**Films that contain zinc: mean nearest-neighbour distance and surface energy**

This table covers 9 films that contain zinc. Its columns give the mean nearest-neighbour distance and surface energy. The numbers come from SevenNet-l3i5+D3(BJ) calculations run in SevenNet.

```json
[
  {"crystal": "ZnCd3Te4(010)", "crystal structure": "Cm", "film": "4.5 Å", "mean nearest-neighbour distance (Å)": 2.6905, "surface energy (J/m²)": 0.293},
  {"crystal": "ZnCdTe2(11-20)", "crystal structure": "R3m", "film": "4.4 Å", "mean nearest-neighbour distance (Å)": 2.6418, "surface energy (J/m²)": 0.313},
  {"crystal": "ZnCd2Te3(11-20)", "crystal structure": "P3m1", "film": "6.9 Å", "mean nearest-neighbour distance (Å)": 2.7092, "surface energy (J/m²)": 0.370},
  {"crystal": "Mg2ZnHgSe4(010)", "crystal structure": "Cm", "film": "8.4 Å", "mean nearest-neighbour distance (Å)": 2.4942, "surface energy (J/m²)": 0.476},
  {"crystal": "Zn4Se3S(11-20)", "crystal structure": "R3m", "film": "3.9 Å", "mean nearest-neighbour distance (Å)": 2.3498, "surface energy (J/m²)": 0.517},
  {"crystal": "MgZnSe2(11-20)", "crystal structure": "R3m", "film": "12.2 Å", "mean nearest-neighbour distance (Å)": 2.4580, "surface energy (J/m²)": 0.618},
  {"crystal": "MgZnF4(100)", "crystal structure": "Cmmm", "film": "13.4 Å", "mean nearest-neighbour distance (Å)": 1.9890, "surface energy (J/m²)": 0.649},
  {"crystal": "ZnGeN2(11-20)", "crystal structure": "R3m", "film": "9.7 Å", "mean nearest-neighbour distance (Å)": 1.8587, "surface energy (J/m²)": 1.508},
  {"crystal": "MgZnCdO3(100)", "crystal structure": "P2_1/m", "film": "5.5 Å", "mean nearest-neighbour distance (Å)": 2.0281, "surface energy (J/m²)": 1.907}
]
```

The surface energy is highest for MgZnCdO3(100). Its value is 1.907 J/m². The surface energy is lowest for ZnCd3Te4(010). Its value is 0.293 J/m². The mean nearest-neighbour distance and the surface energy tend to move in opposite directions. Where the mean nearest-neighbour distance is larger, the surface energy is usually lower. A few crystals may not follow this. Be careful with this trend. For ZnCd2Te3(11-20), the mean nearest-neighbour distance is 2.7092 Å and the surface energy is 0.370 J/m². For ZnCd3Te4(010), the mean nearest-neighbour distance is 2.6905 Å and the surface energy is 0.293 J/m². Here the larger mean nearest-neighbour distance comes with a surface energy that is higher. The table contains 3 crystals that contain tellurium. For these, the mean surface energy comes to 0.325 J/m². For all others it comes to 0.946 J/m².